The band gaps shown here for 16 crystals of two elements are calculated values. VASP 6.6.1 was used, with G0W0@PBE as the method. Prior to these calculations, the structures were relaxed with PBE+D3(BJ). Mean atomic masses are taken from the formulas and are not results of the calculations.

```
crystal    structure  band gap (eV)  mean atomic mass (u)
H2O         I4_1/amd           8.61                     6
BP          wurtzite           1.62                    21
BeCl2           Ibam           9.23                    27
Al2S3          P-3m1           2.05                    30
ZnO      zinc blende           1.72                    41
ZnO         P4_2/mnm           1.87                    41
GeC      zinc blende           2.28                    42
SeS2              C2           2.20                    48
Al2Se3         P-3m1           1.07                    58
CdCl2       fluorite           3.01                    61
CaSe2         I4/mmm           1.09                    66
NaI        rock salt           5.85                    75
HgF2          rutile           3.31                    80
SbBr3            R-3           3.37                    90
PbO           P4/nmm           1.81                   112
AuBr        P4_2/ncm           2.55                   138
```

For BeCl2, a band gap of 9.23 eV is calculated, which is the largest in the table. The smallest band gap is that of Al2Se3, 1.07 eV. Between mean atomic mass and band gap, no clear connection can be made out for these crystals. Among the listed crystals, 3 contain selenium. Their mean band gap is 1.45 eV, against 3.64 eV for the others.